Calculated formation energy and mean nearest-neighbour distance for crystals of space group P2/m

Here you will find calculated values of the formation energy and mean nearest-neighbour distance for 7 crystals of space group P2/m. The calculations were done with PET-OMat-S in UPET.

| crystal | formation energy (eV/atom) | mean nearest-neighbour distance (Å) |
|---|---|---|
| HfTiNb2N4 | -1.3796 | 2.1824 |
| HfTiTaNbN4 | -1.3727 | 2.1993 |
| TiNb2MoN4 | -0.9557 | 2.1948 |
| Nb6P5C | -0.6050 | 2.4011 |
| ZrPdTe2S2 | -0.6045 | 2.6112 |
| In2Au3Pd2Ge3 | -0.1398 | 2.7052 |
| MnCoSb4 | -0.0794 | 2.5767 |

Looking at the mean nearest-neighbour distance and the formation energy side by side, the two tend to rise together. Not every pair follows the trend. HfTiTaNbN4, whose mean nearest-neighbour distance is larger than that of TiNb2MoN4 (2.1993 Å versus 2.1948 Å), has a formation energy of -1.3727 eV/atom, which is lower than the -0.9557 eV/atom found for TiNb2MoN4.

The formation energy ranges from -1.3796 eV/atom for HfTiNb2N4 to -0.0794 eV/atom for MnCoSb4. For the 3 crystals in the table that contain titanium, the formation energy averages -1.2360 eV/atom, while the remaining crystals average -0.3572 eV/atom.